The table below listed the maximum shift of a host atom and defect formation energy of 17 point defects in crystals that contain sulfur, all calculated with PBE+D3(BJ) in VASP.

```
crystal     crystal structure                                                                                 defect  max. shift of a host atom (Å)  defect formation energy (eV)
TiSeS                   P-6m2                                                       F interstitial, cell of 25 atoms                           0.75                          -2.4
HfSeS                    P2/m                                                     S-on-Se antisite, cell of 24 atoms                           0.02                          -0.5
W3MoSe6S2                  Pm                                       Mo-on-W antisite (site 2 of 3), cell of 24 atoms                           0.01                          -0.4
ZrHfSe2S2               P-3m1                                                    Zr-on-Hf antisite, cell of 24 atoms                           0.02                           0.0
TaMoS4                  P-6m2                                                    Mo-on-Ta antisite, cell of 24 atoms                           0.03                           0.4
SnSeS                  P2_1/m             Se interstitial, +1.6% biaxial strain in the (100) plane, cell of 25 atoms                           0.52                           1.2
HfSnSe2S2                P3m1  Se vacancy (next to 3 Sn), −3.6% biaxial strain in the (0001) plane, cell of 23 atoms                           0.64                           1.2
ZrHf2Se3S3               P3m1                                                      Se interstitial, cell of 37 atoms                           1.23                           1.8
Al4Se3S                  P3m1                                                      Al interstitial, cell of 33 atoms                           1.52                           2.0
Pt2TeSeS2                  Pm                                                      Se interstitial, cell of 25 atoms                           0.62                           2.4
Ga4Se3S                  P3m1                                             Ga vacancy (site 3 of 4), cell of 31 atoms                           1.17                           2.7
NbMoSe2S2               P-6m2                                                            S vacancy, cell of 23 atoms                           0.34                           2.9
Mo4Te3S5                   Cm                                              S vacancy (site 5 of 5), cell of 23 atoms                           0.10                           3.4
ZrHf2TiS8                P2/m                                    S vacancy (next to 2 Hf and 1 Ti), cell of 23 atoms                           0.15                           3.7
W3MoSe4S4                  Pm                                       Se-on-W antisite (site 1 of 3), cell of 24 atoms                           0.15                           5.5
NbWS4                    Pmmn                                                           Nb vacancy, cell of 23 atoms                           0.09                           6.5
WMo3Se2S6               P-6m2                                             Mo vacancy (site 1 of 2), cell of 35 atoms                           0.08                           6.8
```

- At one end of the range stood the Al interstitial in Al4Se3S, with a maximum shift of a host atom of 1.52 Å, the largest maximum shift of a host atom in the table. At the other end stood the Mo-on-W antisite in W3MoSe6S2, with 0.01 Å.
- The maximum shift of a host atom did not follow the defect formation energy in any clear way here.
- Averaged over the 6 crystals that contain molybdenum, the maximum shift of a host atom was 0.12 Å. The remaining crystals averaged 0.61 Å.

We treated the defects as neutral and referred their energies to the pure elements as the source and sink of atoms.